This table contains 19 crystals with the rock-salt structure. Their volumes per atom were computed in the unnamed code with PBEsol+D4. The mean atomic mass in the table is not a result of the calculations but follows from the formula.

| crystal | volume per atom (Å³) | mean atomic mass (u) |
|---|---|---|
| AlN | 8.2 | 20 |
| LiCl | 15.9 | 21 |
| CaO | 13.4 | 28 |
| MgS | 17.1 | 28 |
| KF | 18.5 | 29 |
| NaCl | 21.6 | 29 |
| FeO | 9.8 | 36 |
| NiO | 8.6 | 37 |
| NbC | 10.9 | 52 |
| ScAs | 19.4 | 60 |
| AgBr | 22.2 | 94 |
| HfN | 11.3 | 96 |
| WC | 10.2 | 98 |
| LaSe | 26.8 | 109 |
| HgS | 19.8 | 116 |
| PbS | 25.1 | 120 |
| InTe | 28.6 | 121 |
| LaTe | 32.0 | 133 |
| PbTe | 32.6 | 167 |

Where the mean atomic mass is higher, the volume per atom is mostly larger too. This tendency is not followed by WC and NaCl. Although WC has the higher mean atomic mass (98 u, compared with 29 u for NaCl), its volume per atom of 10.2 Å³ is smaller than the 21.6 Å³ of NaCl. A further exception is found for NiO and LiCl: the mean atomic mass of NiO is higher (37 u against 21 u), yet its volume per atom is smaller (8.6 Å³ against 15.9 Å³). A mean volume per atom of 31.1 Å³ is found for the 3 crystals that contain tellurium, compared with 16.2 Å³ for the rest.